## Computed values for crystals that contain germanium: Debye temperature, effective hole mass and elastic constant C44

Here we turn to 16 crystals that contain germanium, whose Debye temperature, effective hole mass and elastic constant C44 were calculated with PBEsol. All calculations were made in VASP, and the table below sets out the results. Whether all of these crystals can be made is not something a calculation of this kind can show, and some are known only on paper.

```
crystal                     elastic Debye temperature (K)  hole mass (mₑ)  C44 (GPa)
CdGeO3 (R-3c)                                      538.84           1.909      74.87
CsGeBr3 (cubic perovskite)                         187.09           0.032      10.65
Si5Ge (P3m1)                                       551.69           0.194      54.59
ZnGeO3 (R-3)                                       467.92           2.107      26.36
Cd4SiGeO8 (P3m1)                                   304.26           1.379      41.00
Si3Ge5 (P-43m)                                     424.49           0.126      67.61
ZnGeP2 (I-42d)                                     426.49           0.185      66.07
GeSe2 (I-42d)                                      169.20           0.381      21.13
Ge2PbTe3 (P-3m1)                                   248.98           0.060      58.39
MgGeS3 (R-3)                                       393.49           0.657      29.25
Li2MoGeO6 (R-3)                                    732.85           1.914     112.83
Si7GeC8 (F-43m)                                   1062.08           0.512     235.57
YTaSiGeO8 (I-4m2)                                  562.18           2.505      75.83
HfGeO4 (I-4m2)                                     422.82           3.711      44.81
Si2Ge (P3m1)                                       497.58           0.171      53.16
Si7Ge (R3m)                                        567.65           0.200      54.89
```

As a broad tendency, the crystals with the higher elastic constant C44 are also those with the higher Debye temperature, but the tendency admits exceptions. The tendency does not hold for Ge2PbTe3 and ZnGeO3. Here the crystal with the higher elastic constant C44, Ge2PbTe3 (58.39 GPa against 26.36 GPa), has the lower Debye temperature: 248.98 K against 467.92 K. The Debye temperature spans a range from 169.20 K for GeSe2 up to 1062.08 K for Si7GeC8.